For 8 crystals of space group R3m, we report the volume per atom, formation energy and density as obtained from calculations with PBEsol, run in VASP.

```json
[
  {"crystal": "CoCuTeSe", "volume per atom (Å³)": 16.788, "formation energy (eV/atom)": -0.041, "density (g/cm³)": 8.1},
  {"crystal": "Ge2SnPb", "volume per atom (Å³)": 30.050, "formation energy (eV/atom)": 0.164, "density (g/cm³)": 6.5},
  {"crystal": "Ge2PbC", "volume per atom (Å³)": 20.637, "formation energy (eV/atom)": 0.688, "density (g/cm³)": 7.3},
  {"crystal": "MgZnTe2", "volume per atom (Å³)": 30.601, "formation energy (eV/atom)": -0.588, "density (g/cm³)": 4.7},
  {"crystal": "CaMnS2", "volume per atom (Å³)": 25.154, "formation energy (eV/atom)": -1.093, "density (g/cm³)": 2.6},
  {"crystal": "Cd3HgSe3S", "volume per atom (Å³)": 27.523, "formation energy (eV/atom)": -0.472, "density (g/cm³)": 6.1},
  {"crystal": "Cd5TeS4", "volume per atom (Å³)": 26.510, "formation energy (eV/atom)": -0.541, "density (g/cm³)": 5.1},
  {"crystal": "YSc3GaN5", "volume per atom (Å³)": 11.434, "formation energy (eV/atom)": -1.616, "density (g/cm³)": 5.3}
]
```

Across the table, crystals with a higher density tend to have a higher formation energy as well, although the trend is not strict. An example that runs the other way is YSc3GaN5, whose density of 5.3 g/cm³ is higher than the 4.7 g/cm³ of MgZnTe2, while its formation energy, -1.616 eV/atom, is lower than the -0.588 eV/atom found for MgZnTe2.

Among the crystals listed, the highest density belongs to CoCuTeSe (8.1 g/cm³) and the lowest density to CaMnS2 (2.6 g/cm³). Splitting the table into the 3 crystals that contain sulfur and all others gives mean densities of 4.6 g/cm³ and 6.4 g/cm³, respectively.